For 7 crystals of space group Fm-3m, the density and lattice parameter a were calculated with MS2 in VASP 6.6.1 and are given in the table. The mean atomic mass column is derived from the formula, not from the calculations. These results do not establish that every crystal listed can be synthesised. Some of the crystals are known only from calculations.

\begin{tabular}{lrrr}
\hline
crystal & density (g/cm³) & mean atomic mass (u) & a (Å) \\
\hline
Tl2SnCl6 & 4.9 & 82 & 10.00 \\
Sr6SnPbO2 & 5.3 & 88 & 10.33 \\
K2TaNbO6 & 5.8 & 45 & 8.03 \\
Ba2MnMoO6 & 6.4 & 52 & 8.16 \\
Ba2TiSnO6 & 6.7 & 54 & 8.12 \\
Ba2ZrHfO6 & 7.3 & 64 & 8.35 \\
InAg6Sn & 10.2 & 110 & 8.32 \\
\hline
\end{tabular}

Sr6SnPbO2 has the largest lattice parameter a in the set, 10.33 Å, while K2TaNbO6 has the smallest lattice parameter a, 8.03 Å. Most crystals with a higher mean atomic mass also show a larger lattice parameter a.

Compared with Tl2SnCl6, InAg6Sn goes against the tendency. Its mean atomic mass is higher (110 u against 82 u), but its lattice parameter a is smaller (8.32 Å against 10.00 Å). For the 4 crystals that contain tin, the mean lattice parameter a is 9.19 Å, against 8.18 Å for the rest.